For 12 crystals of space group Cm, the band gaps were calculated with PBE0@PBE, using GPAW. The results are given in the table below. The crystal structures had been relaxed with PBE before these calculations were run. The mean atomic mass in the table is not a result of the calculations. It follows directly from the formula.

| crystal | band gap (eV) | mean atomic mass (u) |
|---|---|---|
| Al3GaIn2As6 | 1.778 | 69.2 |
| Al2Ga2As2PN | 1.812 | 48.5 |
| Ta2O5 | 5.599 | 63.1 |
| GaIn3O6 | 3.269 | 51.0 |
| Ga5InP6 | 2.600 | 54.1 |
| Al3GaIn2Sb6 | 1.289 | 92.6 |
| ZnSn2PbO6 | 3.759 | 60.6 |
| Hf2SiGeO8 | 6.812 | 48.8 |
| Al4Ga4As5PN2 | 1.776 | 51.3 |
| Al3GaIn2P6 | 2.827 | 47.2 |
| Si3Ge2C5 | 2.962 | 29.0 |
| Al2Ga2P3N | 2.418 | 37.5 |

The band gap ranges from 1.289 eV for Al3GaIn2Sb6 to 6.812 eV for Hf2SiGeO8. In this table, the mean atomic mass and the band gap show no clear relation to each other.